Calculations with r2SCAN+rVV10 in VASP 6.6.1 give the minimum direct gap and effective hole mass of the 6 crystals that contain chlorine listed in the table below. The geometry of each crystal comes from an earlier relaxation with PBE+D3(BJ), which is a different method from the one used here. The mean atomic mass needs no calculation of this kind, since the formula determines it.

```
crystal          minimum direct gap (eV)  hole mass (mₑ)  mean atomic mass (u)
TaSbCl8 (P2)                         2.2           1.822                    59
ScCl3 (R-3)                          4.3           1.640                    38
Li4I3Cl (P3m1)                       4.9           1.125                    55
MgCdBr2Cl2 (Cm)                      4.1           1.125                    61
Hf2BrN2Cl (R3m)                      2.8           1.099                    83
BiSCl (Pnma)                         2.2           0.693                    92
```

On the whole, the effective hole mass is smaller where the mean atomic mass is higher. This is a tendency, not a strict law. Exceptions exist, and TaSbCl8 and ScCl3 provide one. Although TaSbCl8 has the higher mean atomic mass of the two, 59 u against 38 u, its effective hole mass of 1.822 mₑ is larger than that of ScCl3, 1.640 mₑ. The largest effective hole mass in the table belongs to TaSbCl8 (1.822 mₑ), the smallest to BiSCl (0.693 mₑ).